**Summary of band gap and ionisation energy for films that contain gallium**

For 13 films that contain gallium, the band gap and ionisation energy were calculated with LDA in GPAW. The results are given in the following table. The calculations were performed on structures that had been relaxed beforehand with PBE.

```
crystal	crystal structure	film	band gap (eV)	ionisation energy (eV)
Ga2SbP(110)	–	9 Å, P at the surface	0.256	5.09
Ga5Sb2As3(110)	–	10 Å, Sb at the surface	0.281	4.70
AlGa2As3(010)	Imm2	6.1 Å	0.315	5.45
AlGaPN(11-20)	P3m1	10.6 Å	0.328	5.24
GaSb(001)	Pa-3	7.5 Å	0.351	4.47
GaInN2(010)	Pmc2_1	17.7 Å	0.410	5.45
Ga2PN(11-20)	P3m1	5.3 Å	0.884	5.63
AlGa2As2P(010)	Imm2	18.0 Å	0.926	5.24
AlGa3AsP3(010)	Cm	3.9 Å	1.853	5.83
Ga3As2N(100)	Imm2	3.8 Å	1.896	5.54
GaAlN2(11-20)	P3m1	7.9 Å	2.046	6.03
Ga2O3(0001)	R-3c	9.1 Å	2.563	7.21
AlGaO3(0001)	R-3	8.9 Å	3.432	6.89
```

The data indicate that ionisation energy and band gap tend to increase together. A higher ionisation energy is mostly accompanied by a larger band gap. The tendency is not followed by Ga2SbP(110) and GaSb(001). Here Ga2SbP(110) has the higher ionisation energy, 5.09 eV compared with 4.47 eV, while its band gap of 0.256 eV is smaller than the value of 0.351 eV for GaSb(001). Averaged over the 3 crystals that contain antimony, the ionisation energy is 4.75 eV. For the others, the average is 5.85 eV. At 7.21 eV, the ionisation energy of Ga2O3(0001) is the highest in this set. That of GaSb(001), at 4.47 eV, is the lowest.